**Surface energy, mean nearest-neighbour distance and band gap of films that contain phosphorus**

The table summarizes the surface energy, mean nearest-neighbour distance and band gap computed for 12 films that contain phosphorus, using the LDA method as implemented in Quantum ESPRESSO.

| crystal | crystal structure | film | surface energy (J/m²) | mean nearest-neighbour distance (Å) | band gap (eV) |
|---|---|---|---|---|---|
| Al2Ga3As2P3(11-20) | R3m | 5.8 Å | 0.99 | 2.35 | 0.2 |
| Mo2P2O(0001) | R-3m | 6.2 Å | 1.27 | 2.03 | 0.0 |
| Al2Ga3P5(010) | Cm | 7.7 Å | 1.03 | 2.31 | 1.1 |
| NbP(110) | I4_1md | 5.8 Å | 2.63 | 2.44 | 0.0 |
| RuP4(001) | P-1 | 4.6 Å | 1.76 | 2.21 | 0.0 |
| K3P(0001) | P6_3/mmc | 4.9 Å | 0.26 | 3.26 | 0.3 |
| WP(100) | Pnma | 8.5 Å | 2.65 | 2.42 | 0.0 |
| AlB3As2P2(11-20) | R3m | 8.5 Å | 1.25 | 2.00 | 0.3 |
| P3N5(100) | Imm2 | 3.9 Å | 3.06 | 1.58 | 0.0 |
| Al3In2As3P2(11-20) | R3m | 4.0 Å | 0.68 | 2.38 | 1.8 |
| GaIn2P3(100) | Imm2 | 4.0 Å | 0.69 | 2.34 | 1.6 |
| InBP2(11-20) | R3m | 5.4 Å | 0.31 | 2.06 | 0.2 |

A higher surface energy is generally accompanied by a smaller band gap, although the trend is not strict. An exception is provided by Al2Ga3P5(010) and InBP2(11-20): Al2Ga3P5(010) has the higher surface energy (1.03 J/m² against 0.31 J/m²), yet its band gap is larger (1.1 eV against 0.2 eV).